**Computed electron affinity and band gap for films that contain sulfur**

Here we have 14 films that contain sulfur, and for each one the table lists the electron affinity and band gap, all calculated with LDA in SIESTA. One thing to keep in mind is that the structures were relaxed beforehand with a different method, r2SCAN.

```
crystal               crystal structure    film  electron affinity (eV)  band gap (eV)
CdHgSeS(11-20)                     P3m1   8.5 Å                    4.68          1.350
Mg3HgSe2S2(11-20)                  P3m1   8.3 Å                    3.93          2.179
SnPb4S5(010)                       Immm   5.8 Å                    3.15          1.361
Zr2HfS6(11-20)                    P-3m1   9.4 Å                    5.09          0.150
ZnCdSeS(010)                     Pmc2_1   7.0 Å                    4.21          1.854
CsAg3S2(100)                       C2/m  21.9 Å                    3.78          0.426
Cd5HgS6(010)                         Cm  18.9 Å                    4.80          1.092
CuSiAsS(11-20)                      R3m   3.8 Å                    4.21          1.334
Pb4TeSeS2(100)                     C2/m  21.1 Å                    4.59          0.623
Li3AlGa2Se3S3(010)                   Cm   5.5 Å                    3.58          1.462
MgZn4S5(100)                       Imm2   7.6 Å                    3.52          2.819
Na3SbS4(001)                      I-43m  10.7 Å                    4.16          1.980
Zn2CdHg3Se3S3(10-10)               P31m  18.5 Å                    4.78          0.782
Sr2SeS(110)                      P4/mmm  12.4 Å                    1.90          2.469
```

As a rough rule in this table, a larger band gap goes along with a smaller electron affinity, with some exceptions. One exception is CdHgSeS(11-20) against CsAg3S2(100): CdHgSeS(11-20) has the larger band gap (1.350 eV against 0.426 eV), yet its electron affinity is larger, 4.68 eV against 3.78 eV.